# Fermi velocity and density of states near the Fermi level of crystals of space group R-3m

Calculated values (WC, Elk 10.4.9) of the Fermi velocity and density of states near the Fermi level are listed for 10 crystals of space group R-3m. Structures: relaxed with PBE before these calculations. Unlike the other columns, the mean atomic mass is not a result of the calculations but of the formula.

\begin{tabular}{lrrr}
\hline
crystal & mean Fermi velocity (×10⁵ m/s) & mean atomic mass (u) & DOS within 0.2 eV of the Fermi level (states/eV per atom) \\
\hline
ZrHf & 4.43 & 135 & 1.539 \\
SnBi & 11.42 & 164 & 0.604 \\
PbBi & 11.44 & 208 & 0.557 \\
In2SbP & 7.89 & 96 & 0.494 \\
Ga2SbP & 9.17 & 73 & 0.444 \\
CuPt & 7.14 & 129 & 0.444 \\
HgSnSe2 & 6.63 & 119 & 0.409 \\
Al2SbP & 8.57 & 52 & 0.384 \\
HfNbC2 & 6.33 & 74 & 0.320 \\
HfTaC2 & 7.35 & 96 & 0.285 \\
\hline
\end{tabular}

The density of states near the Fermi level is highest for ZrHf (1.539 states/eV per atom) and lowest for HfTaC2 (0.285 states/eV per atom). Crystals with a higher mean atomic mass mostly have a higher density of states near the Fermi level as well. An exception: the mean atomic mass of HfTaC2 is higher than that of Ga2SbP (96 u against 73 u), but its density of states near the Fermi level is lower (0.285 states/eV per atom against 0.444 states/eV per atom). The density of states near the Fermi level rises step by step along Al2SbP 0.384 states/eV per atom, Ga2SbP 0.444 states/eV per atom, In2SbP 0.494 states/eV per atom, where one element is replaced by the next in its group.